### Computed substitution energy, distance to the site's neighbours and change in volume per atom, carbon-doped crystals

The data set covers 16 carbon-doped crystals. Their substitution energy, distance to the site's neighbours and change in volume per atom are computed values, from PBEsol calculations run in VASP.

<table>
<tr><th>crystal</th><th>crystal structure</th><th>defect</th><th>substitution energy (eV)</th><th>mean distance to neighbours (Å)</th><th>change in volume (%)</th></tr>
<tr><td>Ag5Pb2O6</td><td>P-31m</td><td>C-doped, cell of 26 atoms</td><td>4.886</td><td>2.1544</td><td>-0.7</td></tr>
<tr><td>GaAl3N4</td><td>P-43m</td><td>C-doped, cell of 32 atoms</td><td>4.839</td><td>1.9567</td><td>1.1</td></tr>
<tr><td>BN</td><td>zinc blende</td><td>C-doped, cell of 54 atoms</td><td>4.726</td><td>1.5775</td><td>0.6</td></tr>
<tr><td>GaB2N3</td><td>Imm2</td><td>C-doped, cell of 30 atoms</td><td>3.851</td><td>1.6247</td><td>0.8</td></tr>
<tr><td>Sc3Te3N</td><td>P-62m</td><td>C-doped, cell of 28 atoms</td><td>3.679</td><td>2.0258</td><td>-0.2</td></tr>
<tr><td>ScInN2</td><td>P4/mmm</td><td>C-doped, cell of 32 atoms</td><td>3.620</td><td>2.2878</td><td>0.5</td></tr>
<tr><td>Sc3ZrN4</td><td>Pm-3m</td><td>C-doped, cell of 32 atoms</td><td>3.183</td><td>2.2493</td><td>0.6</td></tr>
<tr><td>La2TiMoN4</td><td>P-6m2</td><td>C-doped, cell of 32 atoms</td><td>2.684</td><td>2.3217</td><td>0.6</td></tr>
<tr><td>GaInAs2</td><td>R3m</td><td>C-doped, cell of 28 atoms</td><td>2.514</td><td>2.1375</td><td>-4.6</td></tr>
<tr><td>B4PN3</td><td>Cm</td><td>C-doped, cell of 40 atoms</td><td>2.443</td><td>1.4887</td><td>1.0</td></tr>
<tr><td>KN3</td><td>I4/mcm</td><td>C-doped, +1.5% biaxial strain in the (001) plane, cell of 32 atoms</td><td>2.225</td><td>2.5681</td><td>1.2</td></tr>
<tr><td>Ta4N5</td><td>I4/m</td><td>C-doped, cell of 36 atoms</td><td>1.921</td><td>2.0667</td><td>0.6</td></tr>
<tr><td>ZrHfTiN3</td><td>Imm2</td><td>C-doped, cell of 30 atoms</td><td>1.782</td><td>2.2040</td><td>0.5</td></tr>
<tr><td>B3PN2</td><td>P3m1</td><td>C-doped, cell of 24 atoms</td><td>1.075</td><td>1.6258</td><td>0.1</td></tr>
<tr><td>Si</td><td>C2/m</td><td>C-doped, cell of 32 atoms</td><td>1.061</td><td>1.9725</td><td>-4.0</td></tr>
<tr><td>WMoN2</td><td>Pmm2</td><td>C-doped, cell of 32 atoms</td><td>-0.062</td><td>2.1774</td><td>0.1</td></tr>
</table>

The change in volume per atom of a crystal here gives little indication of its substitution energy. C-doped Ag5Pb2O6 has the highest substitution energy of all entries, at 4.886 eV. At the other end is C-doped WMoN2, with -0.062 eV. All defects are neutral, and their energies refer to atoms exchanged with the pure elements.